### Computed values: density of states near the Fermi level and work function of films with (100) faces that contain carbon

The table lists 8 films with (100) faces that contain carbon with their density of states near the Fermi level and work function. All values were calculated with r2SCAN in the unnamed code. Before these calculations, each crystal structure had been relaxed with PBEsol.

```
crystal,crystal structure,film,DOS within 0.2 eV of the Fermi level (states/eV per atom),work function (eV)
HfTa4C5(100),C2/m,9.1 Å,0.386,4.487
Si2Ge4Sn3C(100),Imm2,8.0 Å,0.365,4.588
Si2GeC(100),Pmn2_1,5.1 Å,0.415,4.994
ZrHf4C5(100),C2/m,9.4 Å,0.497,3.799
ZrTa4C5(100),C2/m,13.7 Å,0.303,4.468
WMo3C4(100),Imm2,5.8 Å,0.512,4.368
Hf2SiC(100),Pmn2_1,4.8 Å,0.717,3.572
TaNb3V2C6(100),C2/m,13.8 Å,0.426,4.115
```

Hf2SiC(100) has the highest density of states near the Fermi level in the table, at 0.717 states/eV per atom. ZrTa4C5(100) has the lowest density of states near the Fermi level, at 0.303 states/eV per atom. Compare the density of states near the Fermi level with the work function. In most cases the crystal whose density of states near the Fermi level is higher has the smaller work function.

Si2GeC(100) is an exception. Its density of states near the Fermi level is higher than that of ZrTa4C5(100) (0.415 states/eV per atom against 0.303 states/eV per atom). Yet its work function is larger: 4.994 eV against 4.468 eV. For the 3 crystals that contain tantalum, the density of states near the Fermi level averages 0.372 states/eV per atom. For all the others it averages 0.501 states/eV per atom.